## Table: surface energy, density of states near the Fermi level and work function of films that contain ruthenium

This table covers 11 films that contain ruthenium. It shows surface energy, density of states near the Fermi level and work function. These were computed with PBE, using Quantum ESPRESSO.

```
crystal         crystal structure    film  surface energy (J/m²)  DOS within 0.2 eV of the Fermi level (states/eV per atom)  work function (eV)
Al4CuRu(100)               P4/nmm   4.1 Å                  1.306                                                       0.60               4.378
RhRuO4(001)                P2_1/c   7.7 Å                  1.308                                                       0.54               5.417
Al4CoRu(11-20)               R-3m   6.1 Å                  1.438                                                       0.53               4.404
Hf2NiRu(110)              Heusler   9.1 Å                  1.701                                                       0.73               4.036
TiAlNiRu(110)                P4mm   8.7 Å                  1.848                                                       0.49               4.500
NbRu3(111)             Cu3Au type   4.5 Å                  2.178                                                       1.27               4.688
CoRu(10-10)                 P-3m1   4.6 Å                  2.414                                                       1.35               4.822
RhRu3(010)                   Pmmn   6.5 Å                  2.491                                                       1.40               5.095
Fe2Ru(001)                   Fmmm  18.7 Å                  2.500                                                       1.16               4.676
RuMoP(10-10)                P-62m  10.5 Å                  2.517                                                       0.95               4.097
NiRu(11-20)                  R-3m   5.2 Å                  2.545                                                       2.16               4.549
```

Crystals with a higher density of states near the Fermi level mostly have a higher surface energy as well. The tendency does not hold for Al4CuRu(100) and TiAlNiRu(110). The density of states near the Fermi level is 0.60 states/eV per atom for Al4CuRu(100) and 0.49 states/eV per atom for TiAlNiRu(110). The surface energy is 1.306 J/m² for Al4CuRu(100) and 1.848 J/m² for TiAlNiRu(110), so lower for Al4CuRu(100). Compare also CoRu(10-10) with RuMoP(10-10). The density of states near the Fermi level is higher for CoRu(10-10) (1.35 states/eV per atom) than for RuMoP(10-10) (0.95 states/eV per atom). The surface energy of CoRu(10-10) (2.414 J/m²) is nevertheless lower than that of RuMoP(10-10) (2.517 J/m²). The highest surface energy in the table belongs to NiRu(11-20). The lowest belongs to Al4CuRu(100). Split the table in two. The 3 crystals that contain aluminium have a mean surface energy of 1.531 J/m². The rest have a mean of 2.207 J/m².